## Calculated band gaps for crystals of space group C222 that contain carbon

Entries: 8 crystals of space group C222 that contain carbon. Columns: band gaps, as calculated with r2SCAN in VASP. The crystal structures had been relaxed with PBE before these calculations. Only the mean atomic mass is not computed here. It is derived from the formula.

| crystal | mean atomic mass (u) | band gap (eV) |
|---|---|---|
| Sn2Te6C | 112.8 | 0.00 |
| Ge2Te6C | 102.5 | 0.00 |
| Ge2Se6C | 70.1 | 0.00 |
| Sn2CO6 | 38.4 | 2.06 |
| Ge2CO6 | 28.1 | 3.79 |
| Ti2CO6 | 22.6 | 3.49 |
| GeC2O6 | 21.4 | 4.61 |
| Si2CO6 | 18.2 | 6.51 |

Along Si2CO6 6.51 eV, Ge2CO6 3.79 eV, Sn2CO6 2.06 eV, one element moves down its group and the band gap falls at each step. Crystals with a larger band gap mostly have a lower mean atomic mass. Not every pair follows this. For Ge2CO6 the band gap is 3.79 eV, for Ti2CO6 it is 3.49 eV, yet the mean atomic mass of Ge2CO6, at 28.1 u, is higher than the 22.6 u of Ti2CO6. Averaged over the 5 crystals that contain oxygen, the band gap is 4.09 eV, against 0.00 eV for the remaining ones.